# Point defects in crystals that contain selenium: change in volume per atom and substitution energy

The table below lists 12 point defects in crystals that contain selenium with their change in volume per atom and substitution energy, all calculated with PBE in VASP 6.6.1.

| crystal | crystal structure | defect | change in volume (%) | substitution energy (eV) |
|---|---|---|---|---|
| SnSe2O6 | Pa-3 | In-doped, cell of 36 atoms | 1.74 | 1.87 |
| Zn6SeS5 | P3m1 | Ga-doped, cell of 36 atoms | 1.27 | 1.53 |
| Mg2SeS | F-43m | Cl-doped, cell of 32 atoms | 1.77 | 1.51 |
| Mg4P2Se | P4/mmm | Sb-doped, cell of 28 atoms | 1.19 | 0.85 |
| Ag2Se | P2_12_12_1 | Bi-doped, cell of 24 atoms | 5.20 | 0.85 |
| LiPSe2 | Cc | I-doped, +2.4% biaxial strain in the (100) plane, cell of 32 atoms | 0.30 | 0.74 |
| Ga2CdSe4 | I-4 | Al-doped, cell of 35 atoms | 0.07 | 0.49 |
| NbTl3Se4 | I-43m | Ti-doped, cell of 32 atoms | -1.97 | 0.41 |
| LaCuSeO | P4/nmm | S-doped, cell of 32 atoms | -0.86 | -0.12 |
| Cu2ZnSnSe4 | I-42m | V-doped, cell of 32 atoms | -2.10 | -0.20 |
| PbSe | rock salt | Cl-doped, cell of 32 atoms | 0.33 | -0.23 |
| CdPd5Se | P4/mmm | Mg-doped, cell of 28 atoms | -0.65 | -0.96 |

The change in volume per atom ranges from -2.10 % for V-doped Cu2ZnSnSe4 up to 5.20 % for Bi-doped Ag2Se. There is a tendency for the substitution energy to be higher where the change in volume per atom is larger. An exception to this is Cl-doped PbSe compared with Ti-doped NbTl3Se4. Its change in volume per atom is larger (0.33 % against -1.97 %), and still its substitution energy (-0.23 eV) is lower than that of Ti-doped NbTl3Se4 (0.41 eV). The defects are neutral, and their energies are for atoms exchanged with the pure elements.